## Data set on point defects in crystals that contain phosphorus: maximum atomic spin moment and maximum gap near the Fermi level

Calculated values of maximum atomic spin moment and maximum gap near the Fermi level are given for 6 point defects in crystals that contain phosphorus. All calculations were carried out in VASP at the HSE06 level. All structures were relaxed beforehand with r2SCAN, and these geometries were kept for the present calculations.

```
crystal	crystal structure	defect	max. spin moment of an atom (μB)	max. gap near the Fermi level (eV)
AlIn5Sb2P4	P3m1	S-doped, cell of 36 atoms	0.2	0.205
Ga2InP3	P6_3mc	P vacancy (next to 1 Ga and 3 In), cell of 35 atoms	0.2	0.486
ZnSnP2	I-42d	Ni-doped, cell of 40 atoms	1.0	0.609
TiPN3	Amm2	Fe-doped, cell of 30 atoms	3.3	1.393
GaP	zinc blende	Zr-doped, cell of 32 atoms	0.5	1.525
P	–	Zn-doped, sheet, cell of 32 atoms	0.1	1.708
```

Of the crystals listed, Fe-doped TiPN3 has the largest maximum atomic spin moment, 3.3 μB, and Zn-doped P has the smallest maximum atomic spin moment, 0.1 μB. No tendency linking the maximum atomic spin moment to the maximum gap near the Fermi level could be identified from these data.